# Crystals that contain thallium: calculated mean nearest-neighbour distance and density

For this exercise we took 6 crystals that contain thallium and calculated their mean nearest-neighbour distance and density with PW91, using VASP. The results are in the table. Unlike the other columns, the mean atomic mass needed no calculation. We worked it out from the formula.

| crystal | structure | mean nearest-neighbour distance (Å) | mean atomic mass (u) | density (g/cm³) |
|---|---|---|---|---|
| AlTlAsP | Pmm2 | 2.49 | 84 | 5.4 |
| GaTlAsP | R3m | 2.52 | 95 | 6.0 |
| KTl2Bi | Heusler | 3.53 | 164 | 8.0 |
| RbTl2Bi | Heusler | 3.59 | 176 | 8.2 |
| NaTl2Bi | Heusler | 3.43 | 160 | 8.6 |
| TaTlPb2O6 | Fm-3m | 2.21 | 90 | 10.0 |

The mean nearest-neighbour distance was largest for RbTl2Bi at 3.59 Å and smallest for TaTlPb2O6 at 2.21 Å. When we sorted the crystals by mean nearest-neighbour distance, the mean atomic mass mostly rose along with it: where the mean nearest-neighbour distance was larger, the mean atomic mass was usually higher too.

The trend breaks for AlTlAsP and TaTlPb2O6. Although the mean nearest-neighbour distance of AlTlAsP is larger (2.49 Å, compared with 2.21 Å for TaTlPb2O6), the mean atomic mass of AlTlAsP is lower (84 u, compared with 90 u). For the series NaTl2Bi 3.43 Å, KTl2Bi 3.53 Å, RbTl2Bi 3.59 Å, we replaced one element by the next one down its group. The mean nearest-neighbour distance went up at every step.

It is worth keeping in mind that these calculations said nothing about whether every crystal here can be made. Some are known only on paper.